Entries: 6 crystals that contain niobium. For each, formation energy, density, mean nearest-neighbour distance and Fermi velocity as calculated with PBE (CP2K 2026.2).

| crystal | structure | formation energy (eV/atom) | density (g/cm³) | mean nearest-neighbour distance (Å) | mean Fermi velocity (×10⁵ m/s) |
|---|---|---|---|---|---|
| YNb | R-3m | 0.48 | 6.41 | 3.2167 | 4.40 |
| NbHg | Pmma | 0.27 | 12.49 | 2.9263 | 3.21 |
| NbCd | Pmma | 0.23 | 8.73 | 2.8355 | 3.64 |
| NbV | Cmmm | 0.08 | 7.46 | 2.6759 | 4.05 |
| TiNbCN | Pmm2 | -0.73 | 6.39 | 2.2110 | 2.54 |
| ZrNbC2 | R-3m | -0.80 | 7.18 | 2.2741 | 6.35 |

Range of mean nearest-neighbour distance: from 2.2110 Å for TiNbCN to 3.2167 Å for YNb. In most rows a higher formation energy goes with a larger mean nearest-neighbour distance. TiNbCN and ZrNbC2 go against the trend. Formation energy: -0.73 eV/atom and -0.80 eV/atom. Mean nearest-neighbour distance: 2.2110 Å and 2.2741 Å, so the mean nearest-neighbour distance of TiNbCN is smaller.